Calculated density, volume per atom and band gap of crystals that contain oxygen

Below are 6 crystals that contain oxygen with their density, volume per atom and band gap, as calculated using SIESTA with WC. The mean atomic mass is not a calculated result. It follows directly from the formula.

<table>
<tr><th>crystal</th><th>structure</th><th>density (g/cm³)</th><th>volume per atom (Å³)</th><th>mean atomic mass (u)</th><th>band gap (eV)</th></tr>
<tr><td>Sn6O</td><td>P-31m</td><td>7.1</td><td>24.346</td><td>104.04</td><td>0.000</td></tr>
<tr><td>LaCuO2</td><td>R-3m</td><td>5.5</td><td>17.702</td><td>58.61</td><td>2.448</td></tr>
<tr><td>CuAuO2</td><td>R-3m</td><td>8.7</td><td>13.975</td><td>73.13</td><td>0.000</td></tr>
<tr><td>NbO2</td><td>C2/m</td><td>5.2</td><td>13.414</td><td>41.63</td><td>0.000</td></tr>
<tr><td>NbNO</td><td>I4_1md</td><td>5.2</td><td>13.124</td><td>40.97</td><td>0.974</td></tr>
<tr><td>ZrHf2NbO8</td><td>Pmm2</td><td>8.5</td><td>10.844</td><td>55.76</td><td>0.000</td></tr>
</table>

As a general tendency, a higher mean atomic mass goes with a larger volume per atom in this table. Against the tendency, CuAuO2 shows a higher mean atomic mass than LaCuO2 (73.13 u vs. 58.61 u), while its volume per atom is smaller (13.975 Å³ vs. 17.702 Å³). At the top of the volume per atom range sits Sn6O with 24.346 Å³. At the bottom is ZrHf2NbO8 with 10.844 Å³.